Using VASP, the volume per atom, density and formation energy were calculated at the r2SCAN level for 14 crystals that contain nitrogen, and the values are summarised in the following table. The mean atomic mass given in the table is derived from the composition alone and is not a result of the calculations. Not all of the crystals listed need be obtainable in practice. Calculations such as these do not address that question, and some of the structures exist only on paper.

\begin{tabular}{lrrrr}
\hline
crystal & volume per atom (Å³) & density (g/cm³) & formation energy (eV/atom) & mean atomic mass (u) \\
\hline
Ti2CN (P-6m2) & 11.6 & 4.363 & -1.36 & 30 \\
AlInGe4N2 (P-6m2) & 17.6 & 5.444 & 0.32 & 58 \\
Ga2In2AsN3 (Pm) & 18.0 & 5.617 & -0.04 & 61 \\
Zn3MoN4 (P2\_1) & 12.5 & 5.802 & -0.24 & 44 \\
Y3AlInN5 (R3m) & 13.0 & 6.132 & -1.37 & 48 \\
Nb2SiN (P4/mmm) & 13.9 & 6.812 & -0.24 & 57 \\
TiNbN2 (I4\_1/amd) & 10.2 & 6.896 & -1.57 & 42 \\
ZrRuN2 (C2/m) & 10.7 & 8.575 & -0.97 & 55 \\
HfNb5N6 (R32) & 10.8 & 9.329 & -1.45 & 61 \\
Zr3Hf2N5 (I4/mmm) & 11.8 & 9.832 & -1.99 & 70 \\
Hf5TiCr2N8 (I4/mmm) & 10.8 & 11.063 & -1.69 & 72 \\
Ta2Nb2CN3 (P4/mmm) & 10.8 & 11.540 & -1.00 & 75 \\
ZrTa2N3 (I4/mmm) & 11.1 & 12.304 & -1.30 & 83 \\
CrW2CN2 (Amm2) & 9.6 & 13.222 & -0.32 & 77 \\
\hline
\end{tabular}

The largest volume per atom in the table is that of Ga2In2AsN3 (18.0 Å³), and the smallest is that of CrW2CN2 (9.6 Å³). Crystals with a higher density generally have a smaller volume per atom. ZrTa2N3 and TiNbN2 depart from this pattern: with 12.304 g/cm³ against 6.896 g/cm³, ZrTa2N3 has the higher density, yet its volume per atom of 11.1 Å³ is larger than the 10.2 Å³ found for TiNbN2. Since density is the mean atomic mass divided by the volume per atom, the heavier atoms of ZrTa2N3 (83 u, compared with 42 u for TiNbN2) account for its greater density, even though each atom occupies more space. Crystals that contain indium, of which there are 3, show a mean volume per atom of 16.2 Å³, against 11.3 Å³ for the rest of the table.